For 12 crystals that contain caesium, the table reports formation energy and minimum direct gap as obtained from calculations with PBE. These calculations were carried out in Quantum ESPRESSO. The column of mean atomic masses is derived from the formulas, not from the calculations.

| crystal | structure | formation energy (eV/atom) | mean atomic mass (u) | minimum direct gap (eV) |
|---|---|---|---|---|
| CsK2ScV2O8 | P-3m1 | -2.5813 | 34.71 | 3.2 |
| CsCaLiF4 | P4/mmm | -3.0404 | 36.56 | 4.5 |
| CsK3Cl4 | R-3m | -1.9983 | 49.00 | 4.9 |
| CsSrF3 | R-3c | -3.4237 | 55.50 | 6.3 |
| Cs3Rb2Cl5 | P4/mmm | -1.9538 | 74.69 | 4.9 |
| CsPbF3 | cubic perovskite | -2.5238 | 79.42 | 3.0 |
| CsNaTe | P4/nmm | -1.0320 | 94.50 | 2.1 |
| CsRbICl | R3m | -1.8165 | 95.18 | 3.8 |
| Cs2Au2Br3Cl3 | Fmm2 | -1.0427 | 100.58 | 0.9 |
| Cs2PtI3Cl3 | R3m | -1.1234 | 105.33 | 1.2 |
| CsMgI3 | P6_3/mmc | -1.4025 | 107.58 | 3.3 |
| Cs2SnI6 | Fm-3m | -1.0574 | 127.33 | 0.3 |

Where the minimum direct gap is larger, the formation energy is usually lower. A counterexample is found in Cs3Rb2Cl5 and CsK2ScV2O8. With 4.9 eV against 3.2 eV, Cs3Rb2Cl5 has the larger minimum direct gap. With -1.9538 eV/atom against -2.5813 eV/atom, its formation energy is still higher than that of CsK2ScV2O8. Another exception involves CsRbICl and CsPbF3. Here CsRbICl has a larger minimum direct gap, 3.8 eV versus 3.0 eV. Its formation energy of -1.8165 eV/atom is still higher than the -2.5238 eV/atom of CsPbF3. Averaged over the 3 crystals that contain fluorine, the minimum direct gap is 4.6 eV. For the rest of the table the mean is 2.7 eV. At 6.3 eV, the minimum direct gap of CsSrF3 is the largest in the set. At 0.3 eV, that of Cs2SnI6 is the smallest.